### A table of density of states near the Fermi level and Fermi velocity for crystals of two elements

The table below collects the density of states near the Fermi level and Fermi velocity for 20 crystals of two elements, computed with AM05 in Quantum ESPRESSO. For the structures, we used ones already relaxed with PBEsol, a separate method from the one used here. Unlike the other columns, the mean atomic mass follows from the formula alone.

| crystal | structure | DOS within 0.2 eV of the Fermi level (states/eV per atom) | mean atomic mass (u) | mean Fermi velocity (×10⁵ m/s) |
|---|---|---|---|---|
| GaP | WC type | 0.4 | 50 | 10.65 |
| PtSn2 | fluorite | 0.3 | 144 | 8.90 |
| WN | NiAs type | 0.4 | 99 | 8.05 |
| WMo3 | R-3m | 0.6 | 118 | 7.64 |
| GaP | NiAs type | 0.4 | 50 | 7.62 |
| NbMo3 | R-3m | 0.5 | 95 | 7.49 |
| GeS | WC type | 0.3 | 52 | 7.42 |
| SnS | WC type | 0.3 | 75 | 7.16 |
| TaPd3 | I4/mmm | 0.4 | 125 | 5.37 |
| PtRu2 | Immm | 0.8 | 132 | 5.07 |
| ZrN | NiAs type | 0.4 | 53 | 4.64 |
| FeCo | CsCl type | 0.7 | 57 | 3.99 |
| CuMo | P4/nmm | 0.6 | 80 | 3.98 |
| CrN | NiAs type | 0.7 | 33 | 3.69 |
| FeCo | Cmmm | 0.9 | 57 | 3.55 |
| CoCu | P4/nmm | 1.0 | 61 | 3.10 |
| FeCo3 | Cu3Au type | 1.3 | 58 | 2.61 |
| CuRh | WC type | 1.4 | 83 | 2.59 |
| MnFe3 | P2/m | 1.1 | 56 | 2.51 |
| CuPd3 | I4/mmm | 1.3 | 96 | 2.42 |

Nothing in the table has a Fermi velocity above that of GaP (WC type), 10.65 ×10⁵ m/s, or below that of CuPd3, 2.42 ×10⁵ m/s. On the whole, density of states near the Fermi level and Fermi velocity pull in opposite directions, in the sense that crystals whose density of states near the Fermi level is higher mostly have a lower Fermi velocity. Take WMo3 and TaPd3, though. The density of states near the Fermi level of WMo3 is higher, 0.6 states/eV per atom to 0.4 states/eV per atom, but its Fermi velocity, at 7.64 ×10⁵ m/s, is higher than the 5.37 ×10⁵ m/s of TaPd3. On average, the 4 crystals that contain copper come to a Fermi velocity of 3.02 ×10⁵ m/s, while the remaining crystals average 6.02 ×10⁵ m/s.